Formation energy, density and mean nearest-neighbour distance of crystals of three elements

Below are the formation energy, density and mean nearest-neighbour distance of 13 crystals of three elements. We calculated them with PBE, using VASP. Bear in mind that the mean atomic mass is not a computed value. The formula fixes it.

| crystal | structure | formation energy (eV/atom) | mean atomic mass (u) | density (g/cm³) | mean nearest-neighbour distance (Å) |
|---|---|---|---|---|---|
| Hg2TeSe | P3m1 | -0.164 | 151.94 | 7.447 | 2.7604 |
| Ge2Bi2Te5 | Cm | -0.112 | 133.47 | 6.564 | 2.8810 |
| ZnAlAg6 | P4/mmm | -0.042 | 92.45 | 8.975 | 2.8885 |
| Ga5In2As7 | R3m | -0.290 | 78.76 | 5.144 | 2.5110 |
| W2Mo3N5 | P-6m2 | -0.238 | 72.56 | 11.715 | 2.1774 |
| GdGaO3 | R-3c | -2.619 | 54.99 | 7.887 | 2.0511 |
| RuWO5 | Pmma | -1.580 | 52.13 | 7.421 | 1.9105 |
| K2Sn2O3 | R-3m | -1.450 | 51.94 | 3.841 | 2.3455 |
| VBrO2 | P4/mmm | -1.623 | 40.71 | 3.978 | 2.0062 |
| TiAl6Mo | P4/mmm | -0.360 | 38.21 | 4.114 | 2.6968 |
| ZrTiH2 | Pmm2 | -0.374 | 35.28 | 5.071 | 1.9391 |
| MgAl10In | C2/m | 0.043 | 34.08 | 3.180 | 2.8505 |
| Mg14ZnAl | Amm2 | 0.001 | 27.04 | 2.060 | 3.0620 |

Crystals with a larger mean nearest-neighbour distance tend to have a higher formation energy as well. The rule is not strict. ZnAlAg6 and MgAl10In break the pattern. With 2.8885 Å against 2.8505 Å, ZnAlAg6 has the larger mean nearest-neighbour distance. Its formation energy of -0.042 eV/atom is lower than the 0.043 eV/atom of MgAl10In. Mg14ZnAl has the largest mean nearest-neighbour distance in the table, at 3.0620 Å. RuWO5 has the smallest mean nearest-neighbour distance, at 1.9105 Å.